For this exercise I calculated the minimum direct gaps of 10 crystals that contain silicon with PBEsol+D3, running GPAW, and collected the results in the table below. All calculations start from structures relaxed with another method, r2SCAN. The formula alone fixes the mean atomic mass, so this column does not depend on the calculations.

```
crystal,minimum direct gap (eV),mean atomic mass (u)
KAlSiO4 (P31c),4.59,22.6
MgCdSiGeO6 (R3),3.30,33.3
SiO2 (C222_1),5.72,20.0
Mg3ZnSi2O8 (R-3m),3.73,23.0
Al2SiO5 (Pnnm),4.99,20.3
Li2SiO3 (Cmc2_1),5.61,15.0
Si5GeN8 (Pm),4.20,23.2
SiC (P6_3mc),3.33,20.0
SiC (zinc blende),4.52,20.0
Zn3Si2GeP6 (C2),0.65,42.6
```

The minimum direct gap ranges from 0.65 eV for Zn3Si2GeP6 up to 5.72 eV for SiO2. A larger minimum direct gap tends to come with a lower mean atomic mass here, although the pattern is not strict.

There are exceptions, such as KAlSiO4 and SiC (P6_3mc): KAlSiO4 has the larger minimum direct gap (4.59 eV against 3.33 eV), yet its mean atomic mass is higher (22.6 u against 20.0 u). I also find an exception in Al2SiO5 and SiC (zinc blende). With a larger minimum direct gap than SiC (zinc blende) (4.99 eV versus 4.52 eV), Al2SiO5 still has a higher mean atomic mass, 20.3 u versus 20.0 u.